## Calculated maximum lasting d-shell moment, band gap and maximum instantaneous d-shell moment of crystals of space group I-42m

Calculations with PBEsol+DMFT in w2dynamics give the maximum lasting d-shell moment, band gap and maximum instantaneous d-shell moment of the 7 crystals of space group I-42m listed in the table below. The geometry of each crystal comes from an earlier relaxation with r2SCAN, which is a different method from the one used here. DMFT describes the paramagnet at 600 K. The mean atomic mass in the table is not a result of the calculations. It follows directly from the formula.

```
crystal     mean atomic mass (u)  max. lasting moment of a d shell (μB)  band gap (eV)  max. instantaneous moment of a d shell (μB)
Mn2AlAgO4                   38.6                                   4.82            1.9                                          4.8
Mn2GaAgSe4                  75.4                                   4.80            1.5                                          4.8
Mn2GaAgTe4                  99.7                                   4.80            1.3                                          4.8
VCu3O4                      38.2                                   0.03            0.3                                          1.6
AlCo2AgTe4                  95.4                                   1.09            0.0                                          1.7
SrLaNb2O6                   50.8                                   0.29            0.0                                          1.6
AlNi2AgTe4                  95.3                                   0.24            0.0                                          1.0
```

On the whole, the maximum instantaneous d-shell moment is larger where the band gap is larger. This is a tendency, not a strict law. Compare VCu3O4 with AlCo2AgTe4. The band gap is 0.3 eV for VCu3O4 and 0.0 eV for AlCo2AgTe4, so that of VCu3O4 is larger. Even so, the maximum instantaneous d-shell moment of VCu3O4, 1.6 μB, is smaller than that of AlCo2AgTe4, 1.7 μB. Averaged over the 3 crystals that contain manganese, the band gap comes to 1.6 eV, compared with 0.1 eV for the rest.